Computed work function, surface energy and density of states near the Fermi level of films with (11-20) faces that contain ruthenium

Below are work function, surface energy and density of states near the Fermi level of 11 films with (11-20) faces that contain ruthenium, calculated with PBEsol using Quantum ESPRESSO.

| crystal | crystal structure | film | work function (eV) | surface energy (J/m²) | DOS within 0.2 eV of the Fermi level (states/eV per atom) |
|---|---|---|---|---|---|
| NiPtRu2(11-20) | P3m1 | 8.1 Å | 4.8 | 3.009 | 1.54 |
| PtRu(11-20) | WC type | 9.6 Å | 5.0 | 2.787 | 1.52 |
| RhRu(11-20) | R-3m | 6.7 Å | 4.5 | 3.119 | 1.51 |
| CoRu(11-20) | R-3m | 9.0 Å | 4.5 | 2.995 | 1.42 |
| NiRu2(11-20) | P-3m1 | 6.6 Å | 4.6 | 2.915 | 1.41 |
| CoRu3Mo3(11-20) | R3m | 6.7 Å | 4.3 | 2.841 | 1.16 |
| RuMo(11-20) | WC type | 5.5 Å | 4.4 | 3.047 | 1.15 |
| AgRu(11-20) | WC type | 8.1 Å | 4.5 | 1.619 | 1.02 |
| ZrHfRu2Sb2(11-20) | R3m | 8.8 Å | 4.1 | 1.586 | 0.84 |
| Al4NiRu(11-20) | R-3m | 4.0 Å | 4.4 | 1.612 | 0.72 |
| Al4CuRu(11-20) | R-3m | 8.2 Å | 4.5 | 1.528 | 0.48 |

As a rule, the entries with a higher surface energy are also those with a higher density of states near the Fermi level. The trend does not hold for RuMo(11-20) and PtRu(11-20). Although the surface energy of RuMo(11-20) is higher (3.047 J/m² versus 2.787 J/m²), its density of states near the Fermi level is lower (1.15 states/eV per atom versus 1.52 states/eV per atom).